### Maximum shift of a host atom and maximum gap near the Fermi level of point defects in crystals that contain selenium

For 9 point defects in crystals that contain selenium, the table gives maximum shift of a host atom and maximum gap near the Fermi level. The values come from PBE calculations run in GPAW.

| crystal | crystal structure | defect | max. shift of a host atom (Å) | max. gap near the Fermi level (eV) |
|---|---|---|---|---|
| GeBi2Te2Se2 | – | Te vacancy (6-fold site), sheet, cell of 27 atoms | 0.3 | 0.202 |
| SnPbSeS | R3m | Se-on-Sn antisite, cell of 28 atoms | 0.1 | 0.215 |
| TaMoSe2S2 | – | Mo-on-Se antisite, sheet, cell of 36 atoms | 0.3 | 0.288 |
| BaAg2Se2 | I4/mmm | Ag interstitial, cell of 26 atoms | 2.3 | 0.578 |
| Ge2SnTe2Se | P3m1 | Ge vacancy (3-fold site), cell of 23 atoms | 0.4 | 0.580 |
| MgPb2SeS2 | Immm | Pb vacancy, cell of 29 atoms | 0.2 | 0.793 |
| Zn2SeS | P-4m2 | Zn-on-S antisite, cell of 32 atoms | 0.2 | 1.209 |
| CsAuSe | Cmcm | Cu interstitial, cell of 25 atoms | 0.7 | 1.536 |
| Ga2SeS | – | S-on-Se antisite, sheet, cell of 36 atoms | 0.0 | 1.992 |

The largest maximum gap near the Fermi level in the table belongs to the S-on-Se antisite in Ga2SeS, at 1.992 eV, and the smallest to the Te vacancy in GeBi2Te2Se2, at 0.202 eV. Maximum gap near the Fermi level does not follow maximum shift of a host atom in any clear way here.